Computed values: minimum direct gap and electron affinity of films that contain potassium

The table lists 17 films that contain potassium with their minimum direct gap and electron affinity. All values were calculated with LDA in GPAW 26.7.0.

```
crystal        crystal structure                     film  minimum direct gap (eV)  electron affinity (eV)
KMo3S3(0001)              P6_3/m                    8.8 Å                     0.17                    4.50
K3P(0001)               P6_3/mmc                   14.6 Å                     0.47                    2.00
K2PtS2(010)                 Immm                   10.3 Å                     0.70                    4.12
K2Se3(110)                Cmc2_1                   12.0 Å                     0.87                    3.55
KAuCl4(100)               I4/mcm                   10.6 Å                     1.43                    5.70
KNa2TlH4(110)                  –  10 Å, Tl at the surface                     1.45                    2.31
K2Se(111)           antifluorite                    4.3 Å                     2.12                    1.58
KNa2AgH4(110)                  –  10 Å, Ag at the surface                     2.23                    3.35
K2S(111)            antifluorite                    8.3 Å                     2.26                    1.36
KNO3(010)                   Pnma                    7.9 Å                     2.39                    3.96
RbKNa2H4(110)                  –  10 Å, Rb at the surface                     2.41                    0.94
KScO2(11-20)                R-3m                    7.9 Å                     2.67                    1.40
KNaH2(110)                P4/mmm                    7.7 Å                     2.72                    1.46
K2ICl(11-20)                R-3m                   11.4 Å                     3.62                    1.91
K2BrCl(11-20)               R-3m                    8.8 Å                     4.07                    1.81
RbKCl2(110)               P4/mmm                   12.5 Å                     4.83                    1.44
RbKF2(001)                     –   11 Å, K at the surface                     5.42                    1.10
```

Compare the electron affinity with the minimum direct gap. In most cases the crystal whose electron affinity is larger has the smaller minimum direct gap. K2ICl(11-20) is an exception. Its electron affinity is larger than that of K2S(111) (1.91 eV against 1.36 eV). Yet its minimum direct gap is larger: 3.62 eV against 2.26 eV.